Below are 16 platinum-doped crystals. Their gap between filled and empty levels, change in volume per atom and distance to the site's neighbours come from PBEsol calculations carried out in the unnamed plane-wave code.

```
crystal     crystal structure                      defect  gap between filled and empty levels (eV)  change in volume (%)  mean distance to neighbours (Å)
NiSnF6                    R-3  Pt-doped, cell of 32 atoms                                       1.0                 -2.55                           1.9636
Cu2ZnSnSe4              I-42m  Pt-doped, cell of 32 atoms                                       0.0                 -1.96                           2.4266
InCuSe2                 I-42d  Pt-doped, cell of 32 atoms                                       0.0                 -1.95                           2.4477
InSb              zinc blende  Pt-doped, cell of 32 atoms                                       0.0                 -1.85                           2.5649
ZnSnP2                  I-42d  Pt-doped, cell of 40 atoms                                       0.0                 -1.63                           2.3054
AuPO4                    C2/c  Pt-doped, cell of 36 atoms                                       0.1                  0.17                           1.9516
SrTiO3                 I4/mcm  Pt-doped, cell of 40 atoms                                       1.8                  0.28                           1.9828
Cu2ZnSnS4               I-42m  Pt-doped, cell of 40 atoms                                       0.0                  0.73                           2.3386
Zr3Ni3Sb4               I-43d  Pt-doped, cell of 40 atoms                                       0.4                  1.16                           2.7292
GaN                  wurtzite  Pt-doped, cell of 36 atoms                                       0.3                  1.39                           2.0958
WSi2                   P6_222  Pt-doped, cell of 27 atoms                                       0.0                  1.63                           2.6345
InGaZnO4                  R3m  Pt-doped, cell of 28 atoms                                       0.0                  1.66                           2.0349
TiNiSi           half-Heusler  Pt-doped, cell of 24 atoms                                       0.6                  2.48                           2.4847
Si3N4                    P31c  Pt-doped, cell of 28 atoms                                       0.5                  2.71                           1.9931
BaNiO3                 P6_3mc  Pt-doped, cell of 30 atoms                                       1.0                  2.90                           2.0106
Ni2SiO4                spinel  Pt-doped, cell of 28 atoms                                       0.0                  3.61                           2.2112
```

Knowing the change in volume per atom of a crystal in this table says little about its gap between filled and empty levels. The largest change in volume per atom belongs to Pt-doped Ni2SiO4, at 3.61 %. The smallest belongs to Pt-doped NiSnF6, at -2.55 %.